The table lists volume per atom and density for 11 crystals that contain nitrogen, calculated with PBEsol+D4 in GPAW 26.7.0. The column of mean atomic mass follows directly from each formula.

| crystal | structure | volume per atom (Å³) | mean atomic mass (u) | density (g/cm³) |
|---|---|---|---|---|
| BN | zinc blende | 5.8 | 12.41 | 3.6 |
| BN | wurtzite | 5.8 | 12.41 | 3.5 |
| CrN | zinc blende | 10.2 | 33.00 | 5.4 |
| TaN | rock salt | 10.4 | 97.48 | 15.6 |
| ZrTiN2 | P4/mmm | 10.5 | 41.78 | 6.6 |
| TaN | WC type | 10.5 | 97.48 | 15.4 |
| Ta2CN | P4/mmm | 10.6 | 96.98 | 15.1 |
| HfN | NiAs type | 11.3 | 96.25 | 14.1 |
| GaN | zinc blende | 11.6 | 41.87 | 6.0 |
| Ta2N | CdI2 type | 13.1 | 125.30 | 15.9 |
| HfN | zinc blende | 14.3 | 96.25 | 11.1 |

The highest density belongs to Ta2N (15.9 g/cm³), the lowest to BN (wurtzite) (3.5 g/cm³). Crystals with a higher density mostly have a higher mean atomic mass as well. ZrTiN2 and GaN break the pattern. The density of ZrTiN2 is higher (6.6 g/cm³ against 6.0 g/cm³), but its mean atomic mass is lower (41.78 u against 41.87 u). More room per atom makes GaN the less dense crystal: 11.6 Å³, against 10.5 Å³ for ZrTiN2. That more than offsets its heavier atoms. The 4 crystals that contain tantalum have a mean density of 15.5 g/cm³. The others average 7.2 g/cm³.